Densities of crystals of space group Fd-3m

For 12 crystals of space group Fd-3m, the table gives densities as calculated with PBE in the unnamed code. The mean atomic mass follows directly from each formula.

\begin{tabular}{lrr}
\hline
crystal & density (g/cm³) & mean atomic mass (u) \\
\hline
MgF2 & 1.3 & 20.77 \\
Ca4PO & 1.7 & 34.55 \\
Al & 2.6 & 26.98 \\
BeS & 2.6 & 20.54 \\
AlN & 3.0 & 20.49 \\
SnTe3 & 3.1 & 125.38 \\
MgI & 3.8 & 75.60 \\
Tl2H & 4.9 & 136.59 \\
Lu2Ir2O7 & 10.8 & 76.94 \\
WSn & 13.1 & 151.28 \\
CrRe & 14.7 & 119.10 \\
Ta & 15.9 & 180.95 \\
\hline
\end{tabular}

The highest density in the table belongs to Ta, 15.9 g/cm³, the lowest to MgF2, 1.3 g/cm³. As a rule, where the density is higher, the mean atomic mass is higher too. One exception is AlN. Its density is higher than that of Ca4PO, 3.0 g/cm³ against 1.7 g/cm³, but its mean atomic mass is lower, 20.49 u against 34.55 u. Density equals mean atomic mass divided by volume per atom. The atoms of Ca4PO are heavier than those of AlN, but the volume per atom is larger still (33.20 Å³ against 11.27 Å³), so Ca4PO is less dense.